Here we turn to 10 point defects in crystals that contain sulfur, whose change in volume per atom and distance to the site's neighbours were calculated with PBE. All calculations were made in CP2K 2026.2, and the table below sets out the results.

```
crystal  crystal structure                                                             defect  change in volume (%)  mean distance to neighbours (Å)
ReTeS                F-43m                                                           12.5% As                   0.1                           2.4989
PbS2                  Ibam                    12.5% In, +1% biaxial strain in the (100) plane                  -0.4                           3.0896
HfSiS               P4/nmm  Ti-doped, −1% biaxial strain in the (001) plane, cell of 24 atoms                  -0.6                           2.6745
SnS2                 Fd-3m                                         In-doped, cell of 24 atoms                   0.2                           2.6634
ScS                   Immm                 12.5% Zr, −0.75% biaxial strain in the (110) plane                   0.0                           2.6046
SrS              rock salt                                         Na-doped, cell of 32 atoms                  -0.5                           3.0756
CdHgS2                  Cm                  25% Mn, +0.8% biaxial strain in the (10-10) plane                  -1.5                           2.4461
OsS2                  Pa-3                                                           12.5% Ta                   2.9                           2.4509
NbPbS2            P6_3/mmc                                                           6.25% Se                   1.0                           2.6074
GeS                    R3m                     25% Sb, −3% biaxial strain in the (0001) plane                  12.6                           2.7497
```

The distance to the site's neighbours spans a range from 2.4461 Å for CdHgS2 with 25% Mn up to 3.0896 Å for PbS2 with 12.5% In. If one sorts the table by distance to the site's neighbours, the change in volume per atom shows no clear pattern along the list.